The table below lists the elastic constant C44, density, maximum zone-centre phonon frequency without LO shift and Young's modulus of 12 crystals of space group P-43m, all calculated with MACE-MPA-0 in MACE.

| crystal | C44 (GPa) | density (g/cm³) | max. phonon at Γ, no LO shift (cm⁻¹) | Young's modulus (GPa) |
|---|---|---|---|---|
| MgCu3O4 | 35.77 | 4.869 | 455 | 45.0 |
| Si7Sn | 47.27 | 2.946 | 418 | 102.2 |
| Si7Ge | 63.74 | 2.692 | 411 | 119.8 |
| NaSrIn3P4 | 9.49 | 3.768 | 351 | 29.1 |
| Al4Sb3P | 37.32 | 3.850 | 339 | 74.2 |
| Mg3Pd3P4 | 25.68 | 4.419 | 313 | 65.1 |
| Rb4SeS4 | 5.61 | 2.827 | 299 | 17.9 |
| In4Sb3P | 25.79 | 5.295 | 271 | 47.3 |
| Y2Mg3As4 | 9.57 | 3.444 | 268 | 35.7 |
| In4SbAs3 | 27.43 | 5.337 | 198 | 49.4 |
| Na3CuI4 | 3.73 | 3.241 | 144 | 8.8 |
| In7Au4Sn | 15.77 | 9.426 | 131 | 45.5 |

With 63.74 GPa, Si7Ge shows the highest elastic constant C44 of the set, whereas Na3CuI4, at 3.73 GPa, shows the lowest elastic constant C44. In most cases, a crystal with a higher elastic constant C44 also has a higher Young's modulus. Against this trend, MgCu3O4 has a higher elastic constant C44 than Mg3Pd3P4 (35.77 GPa and 25.68 GPa), but a Young's modulus that is lower, 45.0 GPa as opposed to 65.1 GPa.